## Computed mean nearest-neighbour distance, minimum direct gap, effective electron mass and effective hole mass of crystals of three elements

For 8 crystals of three elements, I calculated the mean nearest-neighbour distance, minimum direct gap, effective electron mass and effective hole mass with MS-PBEl, using VASP. The values are collected below.

| crystal | mean nearest-neighbour distance (Å) | minimum direct gap (eV) | electron mass (mₑ) | hole mass (mₑ) |
|---|---|---|---|---|
| MgSnSe3 (R-3) | 2.6916 | 0.6 | 0.077 | 0.65 |
| MgTiSe3 (R-3) | 2.5897 | 1.0 | 1.103 | 0.36 |
| MgHfSe3 (R-3) | 2.6641 | 2.0 | 0.921 | 0.42 |
| ZnCd3Te4 (P-43m) | 2.7416 | 1.0 | 0.076 | 0.18 |
| MgZn4Te5 (I-4m2) | 2.6799 | 1.6 | 0.113 | 0.25 |
| SrBi2O6 (P-31m) | 2.1905 | 1.7 | 0.421 | 4.32 |
| Nb2MoO8 (Cmm2) | 1.8358 | 2.0 | 1.566 | 2.30 |
| MgZn4O5 (I-4m2) | 1.9914 | 1.2 | 0.203 | 0.69 |

On the whole, the effective electron mass runs against the mean nearest-neighbour distance: where the mean nearest-neighbour distance is larger, the effective electron mass is usually smaller. This does not hold for MgTiSe3 and MgZn4O5. Although the mean nearest-neighbour distance of MgTiSe3 is larger (2.5897 Å compared with 1.9914 Å), its effective electron mass is larger (1.103 mₑ compared with 0.203 mₑ). The largest mean nearest-neighbour distance in the table belongs to ZnCd3Te4 (2.7416 Å), and the smallest to Nb2MoO8 (1.8358 Å).